Computed elastic constant C44, longitudinal speed of sound and c-axis product of resistivity and mean free path across crystals of space group P3m1

Below you'll find elastic constant C44, longitudinal speed of sound and c-axis product of resistivity and mean free path of 12 crystals of space group P3m1, as calculated with PBEsol in the unnamed plane-wave code.

```
crystal   C44 (GPa)  longitudinal speed of sound (km/s)  c-axis product of resistivity and mean free path (×10⁻¹⁶ Ω m²)
AuPd2Sn       27.03                                 3.4                                                            16.4
GaNiCu        49.27                                 4.9                                                             8.8
CuAgIrRu      51.76                                 5.0                                                            13.7
Ti2AlPt       71.32                                 5.3                                                            46.5
AgRhRu2       65.97                                 5.6                                                            10.9
TaWSiC       187.05                                 5.7                                                            11.5
AlWC2         54.17                                 6.0                                                            12.4
TiWC         102.88                                 6.2                                                            35.7
WMoB         171.55                                 6.3                                                             7.6
ZrNbN         83.21                                 6.7                                                            23.1
HfNbWC3      250.03                                 7.0                                                            12.7
NbVBC        226.24                                 8.5                                                             7.7
```

The largest c-axis product of resistivity and mean free path in the table belongs to Ti2AlPt at 46.5 ×10⁻¹⁶ Ω m², and the smallest to WMoB at 7.6 ×10⁻¹⁶ Ω m². C-axis product of resistivity and mean free path and longitudinal speed of sound show no clear relation here. WMoB and NbVBC have nearly the same c-axis product of resistivity and mean free path (7.6 ×10⁻¹⁶ Ω m² and 7.7 ×10⁻¹⁶ Ω m²), yet their longitudinal speed of sound differs clearly, 6.3 km/s against 8.5 km/s.